Crystals of space group P-3m1, calculated densities of states near the Fermi level

The densities of states near the Fermi level below were calculated for 8 crystals of space group P-3m1 with r2SCAN, using VASP. Structural relaxation used a different method, rVV10. Mean atomic masses are fixed by the formulas and need no calculation.

| crystal | DOS within 0.2 eV of the Fermi level (states/eV per atom) | mean atomic mass (u) |
|---|---|---|
| B2PN | 0.1 | 16.65 |
| B2AsN | 0.1 | 27.64 |
| B2SbN | 0.2 | 39.35 |
| TiSe2 | 0.2 | 68.60 |
| VSe2 | 0.5 | 69.63 |
| NbSe2 | 0.6 | 83.62 |
| V2Ge2Te5 | 0.7 | 98.35 |
| Ga2Ge2Te5 | 0.4 | 102.52 |

The mean atomic mass of TiSe2 (68.60 u) is close to that of VSe2 (69.63 u). Their densities of states near the Fermi level, 0.2 states/eV per atom and 0.5 states/eV per atom, are not. The density of states near the Fermi level is mostly higher where the mean atomic mass is higher. Ga2Ge2Te5 and NbSe2 break the pattern. The mean atomic mass of Ga2Ge2Te5 is higher (102.52 u against 83.62 u), but its density of states near the Fermi level is lower (0.4 states/eV per atom against 0.6 states/eV per atom).